**Results for point defects in crystals that contain silicon: outward shift of the neighbours, maximum shift of a host atom and defect formation energy**

This table covers 7 point defects in crystals that contain silicon. Their outward shift of the neighbours, maximum shift of a host atom and defect formation energy come from PET-OMat-S calculations run in UPET 0.3.1.

```
crystal    crystal structure                                             defect  mean outward shift of neighbours (Å)  max. shift of a host atom (Å)  defect formation energy (eV)
Si3Ge                  P-4m2                       Ge vacancy, cell of 63 atoms                                -0.430                          0.468                           3.4
WMo2Si6                 C222                 W-on-Mo antisite, cell of 36 atoms                                 0.005                          0.010                           0.6
Pt8Si3Ge                P2/m         Si vacancy (site 1 of 2), cell of 23 atoms                                -0.045                          0.099                           2.5
Si2GeSnC2               P3m1         Ge vacancy (site 2 of 2), cell of 47 atoms                                -0.560                          1.903                          -0.4
Si3Ge7                   R3m  Ge-on-Si antisite (site 3 of 3), cell of 40 atoms                                 0.040                          0.044                           0.0
Si3Ge3N8                  R3         N vacancy (next to 3 Ge), cell of 27 atoms                                -0.110                          0.112                           2.0
Si4Ge5Sn                  Cm  Si-on-Ge antisite (site 3 of 5), cell of 30 atoms                                -0.043                          0.046                           0.0
```

In most pairs, the crystal with the larger outward shift of the neighbours has the smaller maximum shift of a host atom. The tendency fails for the Ge-on-Si antisite in Si3Ge7 and the W-on-Mo antisite in WMo2Si6. Although the Ge-on-Si antisite in Si3Ge7 has the larger outward shift of the neighbours, 0.040 Å against 0.005 Å, its maximum shift of a host atom of 0.044 Å is larger than the 0.010 Å of the W-on-Mo antisite in WMo2Si6. The outward shift of the neighbours ranges from -0.560 Å for the Ge vacancy in Si2GeSnC2 to 0.040 Å for the Ge-on-Si antisite in Si3Ge7. Defect energies are for neutral defects and for atoms exchanged with the pure elements.